Each row is one of 13 crystals of space group I4/mmm, with its density of states near the Fermi level, volume per atom and density as calculated with AM05 in VASP.

```
crystal,DOS within 0.2 eV of the Fermi level (states/eV per atom),volume per atom (Å³),density (g/cm³)
Al3Cu,0.34,14.76,4.07
Al3Ag,0.34,16.38,4.79
V2Al,0.90,13.81,5.17
La2CuO4,0.16,14.07,6.84
Ti3Cu4,0.56,13.47,7.00
CoPt2Si6,0.16,14.56,7.83
Mo4N3,0.87,10.70,9.44
ThPd2Si2,0.45,17.37,9.58
ThNi2Ge2,0.55,16.42,10.01
TiTaGe,0.55,16.64,10.03
ThGa2Ru2,0.45,17.77,10.72
CuAuSn,0.29,17.68,11.87
AgAu2,0.28,16.91,16.42
```

Most of the time, the crystal with the larger volume per atom is also the one with the higher density. Take Al3Cu and Mo4N3, though. The volume per atom of Al3Cu is larger, 14.76 Å³ to 10.70 Å³, but its density, at 4.07 g/cm³, is lower than the 9.44 g/cm³ of Mo4N3. If you put Al3Ag next to Ti3Cu4, you see the tendency fail again. The volume per atom of Al3Ag is larger (16.38 Å³ against 13.47 Å³), but its density (4.79 g/cm³) is lower than that of Ti3Cu4 (7.00 g/cm³). Here the relation is simple. Density equals mean atomic mass over volume per atom, and with u and Å³ the factor 1.6605 converts the result to g/cm³. Split the table into the 3 crystals that contain thorium and the others, and the mean volume per atom is 17.19 Å³ for the first group and 14.90 Å³ for the second. Of all the crystals here, ThGa2Ru2 gives the largest volume per atom, 17.77 Å³, and Mo4N3 the smallest volume per atom, 10.70 Å³.